This table covers 15 crystals that contain platinum. For each, it gives the density of states near the Fermi level and volume per atom. We calculated them with vdW-DF-C09 in SIESTA 5.4.2.

```
crystal,DOS within 0.2 eV of the Fermi level (states/eV per atom),volume per atom (Å³)
ZrPtSe4 (P2/m),0.106,22.6
NiPd3Pt2Si3 (Pm),0.211,13.7
Pt4Si3Ge (R3m),0.236,15.3
Co2NiPtSi4 (Pm),0.315,12.6
Al2CuPt (P-6m2),0.342,14.4
PtSn4 (Ccce),0.363,24.2
CoNiPt2Ge4 (Pm),0.371,14.8
Al2Pt (P4/mmm),0.415,17.8
Pt2RuTe6 (C2/m),0.474,24.8
InPt3 (Cu3Au type),0.757,16.1
PtIr7 (Cmmm),0.992,14.3
PtRh2Mo (Pmm2),1.054,14.3
Nb3AlPtMo3 (Pmm2),1.155,16.1
NiPt3 (Cu3Au type),1.603,14.0
PtRh (R-3m),1.682,14.4
```

The volume per atom and the density of states near the Fermi level show no clear relation in this table.